Calculated Fermi velocity and density of states near the Fermi level of crystals that contain tin

Listed below are 9 crystals that contain tin with their Fermi velocity and density of states near the Fermi level, as obtained from PBEsol calculations in GPAW 26.7.0 with local orbitals. Relaxed structures from r2SCAN served as input for the calculations reported here. The mean atomic mass is not a calculated result but follows directly from the chemical formula.

| crystal | structure | mean atomic mass (u) | mean Fermi velocity (×10⁵ m/s) | DOS within 0.2 eV of the Fermi level (states/eV per atom) |
|---|---|---|---|---|
| SiSn | NiAs type | 73.4 | 10.6 | 0.51 |
| SiSn | rock salt | 73.4 | 13.0 | 0.53 |
| AuSn | NiAs type | 157.8 | 11.7 | 0.32 |
| CoCuSn2 | P-3m1 | 90.0 | 5.2 | 0.66 |
| SiGeSn2 | P3m1 | 84.5 | 4.2 | 0.23 |
| AuSn | P2_1/m | 157.8 | 10.4 | 0.40 |
| LiMgPdSn | F-43m | 64.1 | 9.9 | 0.27 |
| GaSnTe2 | P4/mmm | 110.9 | 6.1 | 0.53 |
| AuSn | CsCl type | 157.8 | 12.6 | 0.42 |

Among the listed crystals, the density of states near the Fermi level of CoCuSn2 is highest and that of SiGeSn2 is lowest, with 0.66 states/eV per atom and 0.23 states/eV per atom respectively. The Fermi velocity and the density of states near the Fermi level appear to be unrelated for the crystals listed here.